Calculated elastic constant C44, bulk modulus and density of crystals that contain aluminium

Calculations with r2SCAN, carried out in the unnamed code, give the elastic constant C44, bulk modulus and density of the 15 crystals that contain aluminium listed below.

| crystal | structure | C44 (GPa) | bulk modulus (GPa) | density (g/cm³) |
|---|---|---|---|---|
| AlAgS2 | P3m1 | 21.3 | 85 | 4.5 |
| AlIn3As3N | P3m1 | 26.8 | 71 | 5.4 |
| ZnAlInSe4 | I-4 | 29.0 | 40 | 4.8 |
| AlGaIn2Se6 | P-6m2 | 33.8 | 67 | 5.4 |
| Al3SbAs2 | P3m1 | 34.9 | 67 | 3.9 |
| ZnAlGaSe4 | I-4 | 38.3 | 44 | 4.7 |
| AlCu2Pt | P-3m1 | 59.5 | 170 | 10.8 |
| AlGaInN3 | P6_3mc | 73.0 | 175 | 5.7 |
| Y2AlGaO6 | R3 | 99.4 | 151 | 5.8 |
| Al5AgWMo | P4/mmm | 101.2 | 157 | 7.1 |
| Ti2AlCu | P4/mmm | 104.2 | 130 | 5.2 |
| TaAl10W | P312 | 105.1 | 131 | 5.7 |
| TiTa3Al2C2 | P3m1 | 153.4 | 194 | 9.8 |
| AlN | zinc blende | 196.5 | 210 | 3.3 |
| Ti3AlN4 | R-3m | 197.5 | 287 | 5.1 |

At one end of the range lies Ti3AlN4, with an elastic constant C44 of 197.5 GPa. At the other lies AlAgS2, with 21.3 GPa. In most cases, a crystal with a higher elastic constant C44 also has a higher bulk modulus. ZnAlGaSe4 and AlAgS2 run against this tendency: the elastic constant C44 of ZnAlGaSe4 is higher (38.3 GPa against 21.3 GPa), yet its bulk modulus is lower (44 GPa against 85 GPa). The 3 crystals that contain titanium have a mean elastic constant C44 of 151.7 GPa, the others one of 68.2 GPa.